**Crystals of two elements: density of states near the Fermi level and volume per atom**

The values in the table are not measured but calculated: density of states near the Fermi level and volume per atom for 11 crystals of two elements, obtained with LDA in the unnamed plane-wave code. The mean atomic mass is taken from the formula, not computed in the calculations.

```
crystal	DOS within 0.2 eV of the Fermi level (states/eV per atom)	volume per atom (Å³)	mean atomic mass (u)
TiN (rock salt)	0.4	9.07	30.9
Fe3Co4 (R-3m)	1.6	9.58	57.6
Mn3Co4 (R-3m)	1.6	9.76	57.2
NbN (WC type)	0.1	10.48	53.5
Cr3Ge (P6_3/mmc)	0.9	11.51	57.2
CoGe (C2/m)	0.5	12.48	65.8
CoRe3 (P6_3/mmc)	0.9	13.15	154.4
Ru3Ge (P6_3/mmc)	1.4	13.32	94.0
Al3Hg (P-6m2)	0.3	17.47	70.4
La3Sn7 (Cmmm)	0.5	26.72	124.8
HgTe (P6_3/mmc)	0.5	32.27	164.1
```

- Looking down the volume per atom column, the largest value belongs to HgTe (32.27 Å³) and the smallest to TiN (9.07 Å³).
- Crystals with a higher mean atomic mass mostly have a larger volume per atom as well.
- Not every pair follows this. Although Fe3Co4 has a higher mean atomic mass than NbN (57.6 u against 53.5 u), its volume per atom is smaller (9.58 Å³ against 10.48 Å³).